Calculations with LDA in GPAW 26.7.0 provided the formation energy, density and mean nearest-neighbour distance of 15 crystals of space group F-43m, which are listed in the table below.

```
crystal     formation energy (eV/atom)  density (g/cm³)  mean nearest-neighbour distance (Å)
TaNbRuW                        -0.1083           15.000                                 2.72
TaAlCuPt                       -0.4049           13.402                                 2.66
MnCoIrGe                       -0.1142           12.675                                 2.53
YCu4Pt                         -0.4133           10.958                                 2.56
TaMnAlCo                       -0.4284           10.786                                 2.52
LiAgAuSn                       -0.3312           10.508                                 2.81
ZrNi4Sn                        -0.4467            9.544                                 2.53
ZrInNi4                        -0.4526            9.504                                 2.52
TiCo4Mo                        -0.1973            9.224                                 2.42
BaSrHfTiO6                     -3.5948            7.095                                 2.14
BaCaScTaO6                     -3.5002            6.431                                 2.15
In5CuSe8                       -0.4613            6.209                                 2.55
Ga5CuSe8                       -0.4507            5.939                                 2.43
Ga2AsP                         -0.3423            4.813                                 2.38
HfSiO4                         -3.2311            3.287                                 1.67
```

The mean nearest-neighbour distance and the density tend to rise together: where the mean nearest-neighbour distance is larger, the density is mostly higher too. The comparison of In5CuSe8 with TaMnAlCo departs from the trend: the mean nearest-neighbour distance is 2.55 Å for In5CuSe8 and 2.52 Å for TaMnAlCo, but the density is 6.209 g/cm³ and 10.786 g/cm³, so In5CuSe8 has the lower value. Although the mean nearest-neighbour distance of MnCoIrGe (2.53 Å) is close to that of In5CuSe8 (2.55 Å), their density differs clearly: 12.675 g/cm³ against 6.209 g/cm³.